The following defect formation energy, maximum shift of a host atom and outward shift of the neighbours of 18 oxygen vacancies in crystals that contain oxygen were calculated with the unnamed plane-wave code at the r2SCAN level.

| crystal | crystal structure | defect | defect formation energy (eV) | max. shift of a host atom (Å) | mean outward shift of neighbours (Å) |
|---|---|---|---|---|---|
| Ba2NaTa3O9 | P-3m1 | O vacancy (5-fold site), cell of 29 atoms | 7.1 | 0.039 | 0.02 |
| La2O3 | P-3m1 | O vacancy (6-fold site), cell of 29 atoms | 6.6 | 0.069 | 0.07 |
| TaNbAl2O8 | Cm | O vacancy (site 4 of 8), cell of 35 atoms | 6.6 | 0.117 | −0.02 |
| Ba2ZrTiO6 | Fm-3m | O vacancy, cell of 39 atoms | 6.4 | 0.099 | 0.09 |
| Ba2TaAlO6 | P4/mmm | O vacancy (next to 1 Al and 1 Ta), cell of 39 atoms | 6.2 | 0.191 | 0.19 |
| Zr3NbO8 | Pmm2 | O vacancy (site 2 of 6), cell of 23 atoms | 6.2 | 0.101 | −0.07 |
| TaNbO5 | Pm | O vacancy (next to 1 Nb and 2 Ta), cell of 27 atoms | 6.1 | 0.166 | −0.01 |
| K2TaNbO6 | P4/mmm | O vacancy (next to 2 Nb), cell of 29 atoms | 5.9 | 0.182 | 0.18 |
| Ga2O3 | R-3c | O vacancy, cell of 39 atoms | 5.2 | 0.302 | −0.09 |
| Nb2O5 | – | O vacancy (site 4 of 5), sheet, cell of 27 atoms | 5.2 | 0.294 | 0.29 |
| InGaZnO4 | R3m | O vacancy (next to 1 Ga), +0.8% biaxial strain in the (0001) plane, cell of 27 atoms | 4.9 | 0.052 | 0.00 |
| MgZnO2 | R3m | O vacancy (next to 1 Mg and 3 Zn), cell of 27 atoms | 4.6 | 0.215 | −0.14 |
| AlGa2InO6 | R3 | O vacancy (site 1 of 2), cell of 39 atoms | 4.5 | 0.477 | −0.08 |
| Mg3Zn5O8 | Cm | O vacancy (site 4 of 6), cell of 31 atoms | 4.2 | 0.221 | −0.19 |
| SrSb2O6 | P-31m | O vacancy, cell of 26 atoms | 4.0 | 0.175 | −0.07 |
| Ti2SnPb3O9 | Cm | O vacancy (site 2 of 6), cell of 44 atoms | 3.6 | 0.469 | −0.15 |
| CuO | P4_2/mmc | O vacancy, cell of 31 atoms | 2.2 | 0.144 | −0.14 |
| Ag5SnPbO6 | P312 | O vacancy, cell of 25 atoms | 1.9 | 0.428 | −0.08 |

Crystals with a higher defect formation energy mostly have a larger outward shift of the neighbours as well, though not without exception. Compare the O vacancy in TaNbAl2O8 with the O vacancy in Nb2O5: the defect formation energy is 6.6 eV against 5.2 eV, while the outward shift of the neighbours is −0.02 Å against 0.29 Å, so the outward shift of the neighbours of the O vacancy in TaNbAl2O8 is smaller despite its higher defect formation energy.

For the 3 crystals that contain barium, the mean outward shift of the neighbours comes to 0.10 Å, while the other crystals give −0.03 Å. Similar defect formation energies (6.2 eV for the O vacancy in Ba2TaAlO6, 6.1 eV for the O vacancy in TaNbO5) come here with clearly different outward shifts of the neighbours, 0.19 Å and −0.01 Å. The outward shift of the neighbours ranges from −0.19 Å for the O vacancy in Mg3Zn5O8 to 0.29 Å for the O vacancy in Nb2O5.

All defects are in the neutral state. Their energies refer to exchange of atoms with the pure elements.